# Scandium-doped crystals: substitution energy and distance to the site's neighbours

The table below lists the substitution energy and distance to the site's neighbours of 9 scandium-doped crystals, calculated with PET-OMat-S+D3(BJ) in UPET.

```
crystal     crystal structure                                                                 defect  substitution energy (eV)  mean distance to neighbours (Å)
CdS                 rock salt                                             Sc-doped, cell of 32 atoms                    -3.259                           2.6198
ZnS                    P6_3mc                                             Sc-doped, cell of 36 atoms                    -1.258                           2.4428
WMo3TeS7                 P3m1                                             Sc-doped, cell of 36 atoms                    -0.595                           2.6635
WMoS4                   P-6m2                                             Sc-doped, cell of 24 atoms                    -0.209                           2.4771
ZrHf2Se4S2                  –                                      Sc-doped, sheet, cell of 27 atoms                     0.015                           2.6743
MoS2                 P6_3/mmc  Sc-doped, +0.75% biaxial strain in the (0001) plane, cell of 24 atoms                     0.141                           2.4744
ZrHf3Se3S5                 Cm                                             Sc-doped, cell of 24 atoms                     0.301                           2.6052
ThSnI6                  P-31c                                             Sc-doped, cell of 32 atoms                     1.082                           2.8883
ZrHfO4                 Pmn2_1                                             Sc-doped, cell of 24 atoms                     2.320                           2.1193
```

Sorting by the distance to the site's neighbours does not put the substitution energy in any recognisable order here. Compare Sc-doped CdS (distance to the site's neighbours 2.6198 Å, substitution energy -3.259 eV) with Sc-doped ZrHf3Se3S5 (distance to the site's neighbours 2.6052 Å, substitution energy 0.301 eV): close in the first, clearly apart in the second. The largest distance to the site's neighbours belongs to Sc-doped ThSnI6, at 2.8883 Å. The smallest belongs to Sc-doped ZrHfO4, at 2.1193 Å.